# Computed maximum gap near the Fermi level and maximum atomic spin moment of point defects in crystals that contain oxygen

The table below collects the maximum gap near the Fermi level and maximum atomic spin moment of 11 point defects in crystals that contain oxygen, all of which were calculated at the r2SCAN level with GPAW.

```
crystal    crystal structure                                      defect  max. gap near the Fermi level (eV)  max. spin moment of an atom (μB)
Si2N2O                Cmc2_1                   B-doped, cell of 30 atoms                                 5.4                             0.149
SrAu2O4               I4_1/a                Sr vacancy, cell of 27 atoms                                 1.6                             0.111
B2O3                  P3_121            F interstitial, cell of 46 atoms                                 5.5                             0.379
LaYP2O8                I-4m2   P vacancy (site 1 of 2), cell of 35 atoms                                 2.9                             0.306
Y3ScO6                    R3                  Ba-doped, cell of 30 atoms                                 4.8                             0.148
Ti2SnPbO6               P4mm                                     16.7% F                                 1.2                             0.769
SiO2                  P3_121                   B-doped, cell of 27 atoms                                 6.3                             0.192
RbNa2BO3                Pmmn                  Ge-doped, cell of 28 atoms                                 1.9                             0.141
Al2O3                   C2/m  Al vacancy (4-fold site), cell of 29 atoms                                 4.4                             0.515
ZnN2O6                  Pa-3                  Ge-doped, cell of 36 atoms                                 3.4                             0.089
MgO                rock salt                  Au-doped, cell of 32 atoms                                 1.9                             0.519
```

Across the table, the maximum gap near the Fermi level and the maximum atomic spin moment appear largely unrelated.